Using UPET with PET-OMAD-S, the density, formation energy and mean nearest-neighbour distance of 6 crystals of three elements were calculated, and they are listed in the following table. The column for mean atomic mass follows from the formula of each crystal and does not depend on the calculations.

```
crystal,mean atomic mass (u),density (g/cm³),formation energy (eV/atom),mean nearest-neighbour distance (Å)
NbWC2 (P-6m2),75,11.572,-0.2928,2.205
AuAsS (Pnma),101,7.509,0.0655,2.340
Ti2SiGe3 (C2),57,6.283,-0.5492,2.587
Ge2SnN4 (P2_1/m),46,5.526,-0.0331,1.865
Ga5SbAs6 (Pmm2),77,5.240,-0.1457,2.475
AlGa2N3 (Cmc2_1),35,5.210,-0.9054,1.908
```

Among these crystals, the formation energy is highest for AuAsS (0.0655 eV/atom) and lowest for AlGa2N3 (−0.9054 eV/atom). The mean atomic mass and the formation energy tend to rise together: a higher mean atomic mass usually goes with a higher formation energy. NbWC2 goes against this tendency: its mean atomic mass is higher than that of Ge2SnN4 (75 u against 46 u), yet its formation energy is lower (−0.2928 eV/atom against −0.0331 eV/atom).